Calculated gap between filled and empty levels and maximum atomic spin moment of point defects in crystals that contain silicon

This table covers 11 point defects in crystals that contain silicon. The gap between filled and empty levels and maximum atomic spin moment shown for each were computed with DD-RSH-CAM, and the runs were done in the unnamed plane-wave code. Before these calculations, all structures had been relaxed with r2SCAN.

| crystal | crystal structure | defect | gap between filled and empty levels (eV) | max. spin moment of an atom (μB) |
|---|---|---|---|---|
| CdSiAs2 | I-42d | Ge-doped, cell of 32 atoms | 0.4 | 0.21 |
| SiC | R3m | 14.3% Bi | 0.6 | 0.49 |
| ZnSiN2 | Pna2_1 | In-doped, cell of 32 atoms | 0.9 | 0.38 |
| MgCu2SiS4 | Pmn2_1 | Sb-doped, cell of 32 atoms | 1.2 | 0.20 |
| BeSiN2 | Pna2_1 | In-doped, cell of 32 atoms | 1.4 | 0.45 |
| Y2Si2O7 | C2/m | Sr-doped, cell of 33 atoms | 1.6 | 0.37 |
| ZrSiO4 | I4_1/amd | Sb-doped, cell of 36 atoms | 2.1 | 0.15 |
| Ni2SiO4 | spinel | Cr-doped, cell of 28 atoms | 4.3 | 1.87 |
| SrSiO3 | C2/c | Sb-doped, cell of 30 atoms | 4.7 | 0.33 |
| SiO2 | C2/c | H-doped, cell of 36 atoms | 5.3 | 0.14 |
| HfSiO4 | I4_1/amd | V-doped, cell of 48 atoms | 5.8 | 0.81 |

In this table, V-doped HfSiO4 has the largest gap between filled and empty levels, at 5.8 eV, and Ge-doped CdSiAs2 the smallest, at 0.4 eV. We see no clear trend linking the gap between filled and empty levels to the maximum atomic spin moment in this set. If we split the table, the 6 crystals that contain oxygen come to a mean gap between filled and empty levels of 4.0 eV, compared with 0.9 eV for the remaining ones.